# Films with (001) faces: mean nearest-neighbour distance and surface energy

The table lists the mean nearest-neighbour distance and surface energy of 14 films with (001) faces, calculated with SevenNet-0+D3(BJ) in SevenNet.

```
crystal       crystal structure    film  mean nearest-neighbour distance (Å)  surface energy (J/m²)
RhAsTe(001)               P2_13   9.2 Å                                2.476                  1.061
RbF(001)              rock salt  23.0 Å                                2.818                  0.278
CoSi(001)                 P2_13   8.8 Å                                2.288                  2.055
SiGeO4(001)             P-42_1m  11.1 Å                                1.808                  2.668
CsI(001)              rock salt  11.4 Å                                3.837                  0.115
ZrO2(001)              I4_1/amd  10.8 Å                                2.092                  1.320
MgO(001)              rock salt   6.2 Å                                2.097                  1.333
ReTeS(001)                F-43m   5.1 Å                                2.460                  0.639
MgZr2O5(001)               Cmcm  10.4 Å                                1.989                  1.672
ScTaO4(001)                P2/c   7.7 Å                                1.935                  1.604
TiSiO4(001)                P2/c   6.7 Å                                1.780                  1.439
MgZnO2(001)            I4_1/amd   8.6 Å                                2.102                  1.119
GeSnO4(001)              P2_1/c  10.3 Å                                1.897                  1.533
SiO2(001)                  C2/c  13.7 Å                                1.598                  2.216
```

The surface energy ranges from 0.115 J/m² for CsI(001) to 2.668 J/m² for SiGeO4(001). A larger mean nearest-neighbour distance usually goes together with a lower surface energy in this table.

The trend is broken by CoSi(001) and TiSiO4(001). With 2.288 Å, CoSi(001) has a larger mean nearest-neighbour distance than TiSiO4(001) with 1.780 Å, but the surface energy of CoSi(001) (2.055 J/m²) is higher than that of TiSiO4(001) (1.439 J/m²). The same kind of exception occurs for MgZr2O5(001) and GeSnO4(001). Although MgZr2O5(001) has the larger mean nearest-neighbour distance of the two (1.989 Å against 1.897 Å), its surface energy is higher: 1.672 J/m² against 1.533 J/m².